I ran r2SCAN calculations in the unnamed code for 8 nitrogen-doped crystals that contain sulfur. The table gives their distance to the site's neighbours, change in volume per atom, density of states near the Fermi level and substitution energy.

| crystal | crystal structure | defect | mean distance to neighbours (Å) | change in volume (%) | DOS within 0.4 eV of the Fermi level (states/eV per atom) | substitution energy (eV) |
|---|---|---|---|---|---|---|
| V5S4 | I4/m | N-doped, cell of 27 atoms | 2.15 | -2.15 | 0.599 | 1.10 |
| CuAsS | Pnma | N-doped, cell of 24 atoms | 1.93 | -3.67 | 0.184 | 1.97 |
| Cd3SeS2 | P-3m1 | N-doped, cell of 24 atoms | 2.41 | -2.54 | 0.355 | 4.11 |
| La4Se3S | Pm-3m | N-doped, cell of 32 atoms | 2.72 | -1.20 | 0.557 | 2.62 |
| PaSO | half-Heusler | N-doped, cell of 24 atoms | 2.24 | -1.56 | 1.310 | -3.18 |
| Cu2GeS3 | Imm2 | N-doped, cell of 30 atoms | 1.90 | -2.96 | 0.194 | 1.90 |
| TiNbS4 | Cmmm | N-doped, cell of 24 atoms | 2.00 | -1.67 | 0.366 | 0.76 |
| NbS | NiAs type | N-doped, cell of 36 atoms | 2.29 | -1.14 | 0.604 | 0.89 |

For density of states near the Fermi level, N-doped PaSO is at the top with 1.310 states/eV per atom. N-doped CuAsS is at the bottom with 0.184 states/eV per atom. Crystals with a higher density of states near the Fermi level mostly have a larger change in volume per atom as well. It is a tendency, not a strict rule. Compare N-doped V5S4 with N-doped La4Se3S. N-doped V5S4 has the higher density of states near the Fermi level of the two, 0.599 states/eV per atom against 0.557 states/eV per atom. Its change in volume per atom is still smaller, -2.15 % against -1.20 %. The defect energies refer to exchange of atoms with the pure elements. The defects themselves are neutral.